### Density, mean nearest-neighbour distance and net spin moment per atom for a set of crystals that contain oxygen

The table below lists the density, mean nearest-neighbour distance and net spin moment per atom of 12 crystals that contain oxygen. All values were calculated with PW91 in SIESTA 5.4.2.

| crystal | density (g/cm³) | mean nearest-neighbour distance (Å) | net moment per atom (μB) |
|---|---|---|---|
| TaVO4 (Cmmm) | 7.3 | 1.998 | 0.333 |
| NbRuO4 (Cmmm) | 6.2 | 2.016 | 0.164 |
| InFeO3 (P6_3/mmc) | 5.9 | 2.035 | 0.935 |
| Ti2VWO8 (Pmmm) | 5.9 | 1.969 | 0.170 |
| Sc2TiBiO6 (R32) | 5.7 | 2.010 | 0.074 |
| MgCuO2 (R-3m) | 5.1 | 2.130 | 0.250 |
| MnO2 (rutile) | 5.1 | 1.892 | 1.000 |
| Li2ZrNiO4 (C2/m) | 4.7 | 2.070 | 0.250 |
| LiMnPO4 (Fdd2) | 3.4 | 1.717 | 0.714 |
| ZnCuH4S2O10 (P-1) | 3.3 | 1.399 | 0.056 |
| K2NiO2 (I4/mmm) | 2.8 | 2.130 | 0.400 |
| V3AlO6 (R3) | 2.3 | 1.749 | 0.200 |

The net spin moment per atom is largest for MnO2 (1.000 μB) and smallest for ZnCuH4S2O10 (0.056 μB). Knowing the mean nearest-neighbour distance of a crystal in this table tells you little about its net spin moment per atom. Compare InFeO3 and Sc2TiBiO6. Their mean nearest-neighbour distances are almost equal, 2.035 Å and 2.010 Å, while the net spin moment per atom is 0.935 μB for InFeO3 and 0.074 μB for Sc2TiBiO6.